Calculations with MACE-MPA-0 in MACE provided the Debye temperature and elastic constant C44 of 8 crystals of space group I4/mmm, which are presented in the following table. The mean atomic mass given in the table is not a calculated quantity. It follows directly from the chemical formula.

```
crystal      elastic Debye temperature (K)  C44 (GPa)  mean atomic mass (u)
Pb5Se4S                                181         14                138.39
Hg4Pd5                                 182         37                148.27
HfTi2CN2                               705        155                 52.37
Fe2CoNi                                380        110                 57.33
HfZn3                                  299         62                 93.66
Al2CoRu                                582        129                 53.49
MnCo5Ni2                               506        136                 58.37
Fe2Co6NiSi3                            463        143                 50.69
```

- With a Debye temperature of 705 K, HfTi2CN2 stands at the top of the set. Pb5Se4S stands at the bottom, with 181 K.
- A positive relation between elastic constant C44 and Debye temperature is apparent. Crystals whose elastic constant C44 is higher generally have a higher Debye temperature, though not in every case.
- An exception is Fe2Co6NiSi3. Its elastic constant C44 (143 GPa) is higher than that of Al2CoRu (129 GPa), yet its Debye temperature, 463 K, is lower than the 582 K of Al2CoRu.